This table contains 17 crystals of space group Cmc2_1. Their shear modulus, minimum optical phonon frequency and transverse speed of sound were computed with SevenNet-l3i5 in SevenNet. The mean atomic mass follows from the composition and is therefore not a calculated result.

```
crystal,shear modulus (GPa),min. optical phonon at Γ (cm⁻¹),mean atomic mass (u),transverse speed of sound (km/s)
B3AsP2,83.50,119.77,28,4.702
Si2P2O,27.32,113.72,27,3.345
LaSbO4,61.13,88.71,54,3.091
Ga4CO4,44.21,88.43,39,3.092
Si2As2O,23.38,69.73,44,2.527
BaSrCdP2,20.72,60.24,80,2.134
InB2N3,77.95,59.22,30,3.647
BaSrZnP2,19.35,53.96,70,2.131
Ca2Nb2O7,46.39,52.89,34,3.321
BaSrCuP2,20.58,49.65,70,2.197
LaTaN2F2,32.52,49.24,64,2.141
In4CO4,25.70,48.46,59,2.232
BaSrHgP2,19.31,43.93,97,1.862
Si5Sn,26.94,41.46,43,3.013
Ga2InSb3,15.94,38.42,103,1.721
B2SbN3,33.01,26.52,31,2.524
Ag2SiSe3,10.11,21.39,80,1.391
```

A higher transverse speed of sound is in general accompanied by a higher minimum optical phonon frequency. An exception is formed by Si5Sn and BaSrCdP2: Si5Sn has the higher transverse speed of sound (3.013 km/s against 2.134 km/s), yet its minimum optical phonon frequency is lower (41.46 cm⁻¹ against 60.24 cm⁻¹). Although the transverse speed of sound is almost equal for Si2As2O (2.527 km/s) and B2SbN3 (2.524 km/s), the minimum optical phonon frequency differs markedly, being 69.73 cm⁻¹ and 26.52 cm⁻¹ respectively.